The volume per atom and bulk modulus in this table rest on calculations with MACE-MPA-0 in MACE and cover 16 crystals that contain carbon.

```
crystal,volume per atom (Å³),bulk modulus (GPa)
Ta4VC5 (C2/m),10.816,343.86
Ti2TaNbC4 (P4/mmm),10.742,307.95
ZrHf3C4 (Pm-3m),12.732,283.47
Ta4Nb2CN2 (P1),13.799,279.47
Hf3Ti2Nb2C7 (Imm2),11.603,273.33
Zr3HfC2N2 (Cmmm),12.424,269.25
Hf5CO4 (R-3m),11.811,252.35
HfTa2NbV2C4 (Pm),12.294,250.97
Zr3CN2 (P6_322),12.503,219.33
B2CS (I-42d),9.248,201.92
Zr5Al2C3 (R-3m),16.483,154.64
HfWSnC (R3m),15.976,151.62
Zr5As3C2 (R-3m),17.161,150.85
CaCd2C3N6 (C2/m),14.168,80.75
Si4Ge2PbC3 (P3m1),15.595,73.77
Gd2YSbC (P4/mmm),24.006,73.31
```

- Gd2YSbC shows the largest volume per atom in the table, at 24.006 Å³, while B2CS shows the smallest volume per atom, at 9.248 Å³.
- Crystals with a higher bulk modulus tend to have a smaller volume per atom, though not in every case.
- ZrHf3C4 runs against this trend. Its bulk modulus is higher than that of B2CS (283.47 GPa against 201.92 GPa), yet its volume per atom is larger (12.732 Å³ against 9.248 Å³).
- A further exception involves Ta4Nb2CN2 and HfTa2NbV2C4: Ta4Nb2CN2 has the higher bulk modulus (279.47 GPa against 250.97 GPa), yet its volume per atom of 13.799 Å³ is larger than the 12.294 Å³ of HfTa2NbV2C4.